Using GPAW 26.7.0 with PBE, the maximum zone-centre phonon frequency without LO shift, lattice parameter c and density were calculated for 6 crystals of space group P-42m, and the results are collected below. The values of mean atomic mass derive from the composition, not from the calculations.

| crystal | max. phonon at Γ, no LO shift (cm⁻¹) | c (Å) | mean atomic mass (u) | density (g/cm³) |
|---|---|---|---|---|
| In4SbAsP2 | 281 | 6.1870 | 89.74 | 5.073 |
| AlGaIn2Sb4 | 284 | 6.4342 | 101.67 | 5.124 |
| Al4SbAsP2 | 390 | 5.7470 | 45.82 | 3.216 |
| Si6SnPb | 436 | 5.8552 | 61.80 | 4.211 |
| Si6GeSn | 458 | 5.6588 | 44.98 | 3.309 |
| Si6SnC | 552 | 5.2621 | 37.40 | 3.260 |

Of all entries, the maximum zone-centre phonon frequency without LO shift is highest for Si6SnC, at 552 cm⁻¹, and lowest for In4SbAsP2, at 281 cm⁻¹. Crystals with a larger lattice parameter c tend to have a lower maximum zone-centre phonon frequency without LO shift. The tendency does not hold for AlGaIn2Sb4 compared with In4SbAsP2. Although the lattice parameter c of AlGaIn2Sb4 is larger, 6.4342 Å as opposed to 6.1870 Å, its maximum zone-centre phonon frequency without LO shift of 284 cm⁻¹ is higher than the 281 cm⁻¹ of In4SbAsP2. A mean maximum zone-centre phonon frequency without LO shift of 482 cm⁻¹ is found for the 3 entries that contain silicon, as against 318 cm⁻¹ for the others.